**Elastic constant C12, band gap, Young's modulus and elastic constant C44 of crystals with the antifluorite structure: calculated values**

Listed below are 8 crystals with the antifluorite structure with their elastic constant C12, band gap, Young's modulus and elastic constant C44. These are calculated values, obtained with LDA in VASP.

| crystal | C12 (GPa) | band gap (eV) | Young's modulus (GPa) | C44 (GPa) |
|---|---|---|---|---|
| Cu2Se | 109.27 | 0.0 | 6.83 | 5 |
| In2Au | 66.95 | 0.0 | 62.51 | 26 |
| Mg2C | 3.98 | 0.8 | 208.41 | 63 |
| Cs2Te | 10.44 | 1.7 | 10.88 | 4 |
| Rb2Te | 10.99 | 1.8 | 15.52 | 6 |
| Na2Te | 15.72 | 2.1 | 31.05 | 13 |
| K2Te | 11.79 | 2.1 | 19.35 | 7 |
| Li2Te | 18.73 | 2.3 | 48.81 | 23 |

The elastic constant C12 does not follow the band gap in any clear way here. Of the crystals in the table, 5 contain tellurium. Their mean band gap is 2.0 eV, while that of the others is 0.3 eV.